# Mean nearest-neighbour distance, longitudinal speed of sound and elastic constant C13 of crystals of four elements

Below are mean nearest-neighbour distance, longitudinal speed of sound and elastic constant C13 of 13 crystals of four elements, calculated with MACE-MPA-0 using MACE.

| crystal | structure | mean nearest-neighbour distance (Å) | longitudinal speed of sound (km/s) | C13 (GPa) |
|---|---|---|---|---|
| YNbSi2O8 | I-4m2 | 1.740 | 8.01 | 125 |
| Zr4Ti2NbN7 | R-3m | 2.226 | 7.92 | 198 |
| VCr2WN4 | P3m1 | 2.062 | 6.82 | 171 |
| Hf2NbCr2N5 | R3m | 2.157 | 6.24 | 175 |
| BaSr2Hf3O9 | P4/mmm | 2.244 | 6.20 | 82 |
| Al3GaIn4P8 | P3m1 | 2.442 | 5.79 | 44 |
| V2Ni6Si3Ge | P3m1 | 2.399 | 5.52 | 118 |
| Ni6SiGeSn | P-6 | 2.334 | 4.82 | 129 |
| HfWCN | P3m1 | 2.198 | 4.76 | 124 |
| CuSeCN | R3m | 1.522 | 4.08 | 34 |
| InNiCuAg | P4/mmm | 2.702 | 3.93 | 103 |
| Ta4SnPbC4 | P3m1 | 2.172 | 3.72 | 75 |
| CsLiBi2O6 | R3 | 2.205 | 3.64 | 21 |

The highest elastic constant C13 belongs to Zr4Ti2NbN7 (198 GPa) and the lowest to CsLiBi2O6 (21 GPa). Crystals with a higher longitudinal speed of sound mostly have a higher elastic constant C13 too.

Compare YNbSi2O8 and Hf2NbCr2N5: the longitudinal speed of sound of YNbSi2O8 is higher (8.01 km/s against 6.24 km/s), while its elastic constant C13 is lower (125 GPa against 175 GPa). Ni6SiGeSn and BaSr2Hf3O9 go against the trend too. The longitudinal speed of sound is higher for BaSr2Hf3O9 (6.20 km/s against 4.82 km/s), but the elastic constant C13 of BaSr2Hf3O9 is lower (82 GPa against 129 GPa). The 3 crystals that contain niobium have a mean elastic constant C13 of 166 GPa, the others 90 GPa. YNbSi2O8 and Zr4Ti2NbN7 have nearly the same longitudinal speed of sound (8.01 km/s, 7.92 km/s) but clearly different elastic constant C13: 125 GPa vs 198 GPa.